Computed volume per atom, formation energy and band gap of crystals that contain sulfur

Using the unnamed code with r2SCAN+rVV10, we calculated the volume per atom, formation energy and band gap of 7 crystals that contain sulfur, and the results are collected in the table.

```
crystal    structure  volume per atom (Å³)  formation energy (eV/atom)  band gap (eV)
Sn4Se7S         P3m1                 25.94                     -0.4600            1.0
Pb4Te2SeS     P4/mmm                 31.12                     -0.5351            0.2
SrPdS2O         Cmcm                 18.37                     -1.2079            0.0
CdPbS2        I4/mcm                 22.31                     -0.6599            0.3
Pb7SeS6         C2/m                 26.60                     -0.7252            0.6
PtSnS4          Imma                 21.78                     -0.5675            0.9
LiNiSO          P3m1                 11.12                     -1.0342            0.0
```

In general, a higher formation energy goes with a larger band gap in this table. For Pb4Te2SeS (formation energy -0.5351 eV/atom, band gap 0.2 eV) and Pb7SeS6 (formation energy -0.7252 eV/atom, band gap 0.6 eV), the tendency fails: the higher formation energy belongs to Pb4Te2SeS, yet its band gap is smaller.